## Values of mean nearest-neighbour distance and density in crystals of space group P6_3/mmc

For 17 crystals of space group P6_3/mmc, we calculated the mean nearest-neighbour distance and density with vdW-DF-C09, using SIESTA. The results are collected in the table below. Unlike the calculated values, the mean atomic mass comes from the formula rather than from the calculations.

```json
[
  {"crystal": "Y2In", "mean nearest-neighbour distance (Å)": 3.16, "mean atomic mass (u)": 98, "density (g/cm³)": 5.94},
  {"crystal": "InAg2", "mean nearest-neighbour distance (Å)": 2.78, "mean atomic mass (u)": 110, "density (g/cm³)": 9.79},
  {"crystal": "Sn", "mean nearest-neighbour distance (Å)": 2.84, "mean atomic mass (u)": 119, "density (g/cm³)": 5.54},
  {"crystal": "Ti2Ga", "mean nearest-neighbour distance (Å)": 2.63, "mean atomic mass (u)": 55, "density (g/cm³)": 5.81},
  {"crystal": "LaGaAu", "mean nearest-neighbour distance (Å)": 2.86, "mean atomic mass (u)": 135, "density (g/cm³)": 9.81},
  {"crystal": "BP", "mean nearest-neighbour distance (Å)": 1.88, "mean atomic mass (u)": 21, "density (g/cm³)": 2.19},
  {"crystal": "NbTe2", "mean nearest-neighbour distance (Å)": 2.81, "mean atomic mass (u)": 116, "density (g/cm³)": 7.24},
  {"crystal": "SrGaSn", "mean nearest-neighbour distance (Å)": 2.94, "mean atomic mass (u)": 92, "density (g/cm³)": 5.49},
  {"crystal": "TaSe2", "mean nearest-neighbour distance (Å)": 2.61, "mean atomic mass (u)": 113, "density (g/cm³)": 8.59},
  {"crystal": "CaGa2P2", "mean nearest-neighbour distance (Å)": 2.53, "mean atomic mass (u)": 48, "density (g/cm³)": 3.83},
  {"crystal": "InCu2", "mean nearest-neighbour distance (Å)": 2.58, "mean atomic mass (u)": 81, "density (g/cm³)": 9.00},
  {"crystal": "GaSe", "mean nearest-neighbour distance (Å)": 2.47, "mean atomic mass (u)": 74, "density (g/cm³)": 5.05},
  {"crystal": "C", "mean nearest-neighbour distance (Å)": 1.55, "mean atomic mass (u)": 12, "density (g/cm³)": 3.46},
  {"crystal": "NbSe2", "mean nearest-neighbour distance (Å)": 2.61, "mean atomic mass (u)": 84, "density (g/cm³)": 6.34},
  {"crystal": "Ge", "mean nearest-neighbour distance (Å)": 2.48, "mean atomic mass (u)": 73, "density (g/cm³)": 5.09},
  {"crystal": "HfS2", "mean nearest-neighbour distance (Å)": 2.56, "mean atomic mass (u)": 81, "density (g/cm³)": 6.36},
  {"crystal": "SrAuAs", "mean nearest-neighbour distance (Å)": 2.85, "mean atomic mass (u)": 120, "density (g/cm³)": 8.16}
]
```

The density ranges from 2.19 g/cm³ for BP to 9.81 g/cm³ for LaGaAu. Crystals with a higher mean atomic mass tend to have a higher density as well, though not necessarily without exceptions. The trend does not hold for Sn and InCu2. Although the mean atomic mass of Sn is higher (119 u versus 81 u), its density (5.54 g/cm³) is lower than that of InCu2 (9.00 g/cm³). What makes Sn less dense than InCu2, even with its heavier atoms, is the space each atom takes up: 35.614 Å³, against 14.873 Å³. The mean density is 8.24 g/cm³ among the 3 entries that contain indium and 5.93 g/cm³ among those that do not.